Each row is one of 17 films that contain bismuth. The columns give the surface energy, minimum direct gap, mean nearest-neighbour distance and electron affinity. These are calculated values, obtained with r2SCAN in the unnamed plane-wave code.

```
crystal           crystal structure    film  surface energy (J/m²)  minimum direct gap (eV)  mean nearest-neighbour distance (Å)  electron affinity (eV)
MgBi2O6(100)               P4_2/mnm   9.7 Å                   1.14                     0.97                                2.052                   7.195
SrBi2O6(11-20)                P-31m  11.1 Å                   1.07                     1.32                                2.113                   5.938
Li2NbBiO6(11-20)                R-3   5.2 Å                   0.98                     1.74                                1.938                   5.351
Sc2BiP(11-20)              P6_3/mmc   3.8 Å                   0.83                     0.89                                2.639                   4.717
CdSiBi2(110)                  I-42d   4.6 Å                   0.34                     0.56                                2.658                   4.202
GaIn4Bi3As2(100)              I-4m2   9.2 Å                   0.35                     0.20                                2.726                   4.032
GaBi(110)               zinc blende   9.0 Å                   0.40                     0.38                                2.738                   3.915
TlBi(110)               zinc blende   4.8 Å                   0.20                     0.87                                2.958                   3.898
Na3BiO4(100)                  I-42m   5.2 Å                   0.74                     2.21                                2.067                   3.845
Ga2BiSb(11-20)                  R3m   4.5 Å                   0.38                     1.42                                2.643                   3.781
BiAsSe(110)                    Pnma   8.7 Å                   0.26                     1.25                                2.618                   3.763
AlGaBi2(11-20)                 P3m1   4.5 Å                   0.35                     1.44                                2.708                   3.546
SrBiIO2(100)                   Cmcm   5.9 Å                   0.73                     3.14                                2.449                   3.419
K2ZnCdBi2(11-20)              P-6m2   7.2 Å                   0.36                     0.50                                2.967                   3.378
Bi2SeO6(110)                   Ccce   5.3 Å                   0.24                     3.56                                1.863                   3.052
GaBiO3(001)                    Pcca  14.9 Å                   1.42                     2.29                                1.899                   2.549
NaBiS2(11-20)                  R-3m   4.1 Å                   0.30                     2.87                                2.572                   2.427
```

The minimum direct gap is largest for Bi2SeO6(110) and smallest for GaIn4Bi3As2(100). The values are 3.56 eV and 0.20 eV. Sorting by mean nearest-neighbour distance roughly reverses the order by minimum direct gap. Crystals with a larger mean nearest-neighbour distance mostly have a smaller minimum direct gap.

Compare AlGaBi2(11-20) and MgBi2O6(100). AlGaBi2(11-20) has the larger mean nearest-neighbour distance, 2.708 Å against 2.052 Å. But its minimum direct gap is larger, 1.44 eV against 0.97 eV. This also happens for SrBiIO2(100) and Li2NbBiO6(11-20). SrBiIO2(100) has a larger mean nearest-neighbour distance than Li2NbBiO6(11-20) (2.449 Å vs. 1.938 Å). Its minimum direct gap is still larger than that of Li2NbBiO6(11-20) (3.14 eV vs. 1.74 eV). Of the crystals listed, 7 contain oxygen. On average their minimum direct gap is 2.18 eV. The other crystals average 1.04 eV.